A table of density and mean nearest-neighbour distance for crystals of space group P6/mmm that contain carbon

Below are 7 crystals of space group P6/mmm that contain carbon. For each one the table gives the density and mean nearest-neighbour distance, as calculated with PBE in VASP 6.6.1.

| crystal | density (g/cm³) | mean nearest-neighbour distance (Å) |
|---|---|---|
| CdC6 | 2.3 | 1.8289 |
| RbC8 | 2.4 | 1.6376 |
| TiC2 | 5.0 | 1.8519 |
| YC2 | 5.8 | 2.0937 |
| PrCu3C2 | 8.2 | 2.2719 |
| HfC2 | 11.6 | 2.0613 |
| NaPt3C | 13.8 | 2.2500 |

A higher density mostly comes with a larger mean nearest-neighbour distance in this table, though not in every case. Counterexample: RbC8, density 2.4 g/cm³, mean nearest-neighbour distance 1.6376 Å, against CdC6, density 2.3 g/cm³, mean nearest-neighbour distance 1.8289 Å. The density is higher for RbC8, the mean nearest-neighbour distance smaller. Of all entries, PrCu3C2 has the largest mean nearest-neighbour distance at 2.2719 Å, and RbC8 has the smallest mean nearest-neighbour distance at 1.6376 Å.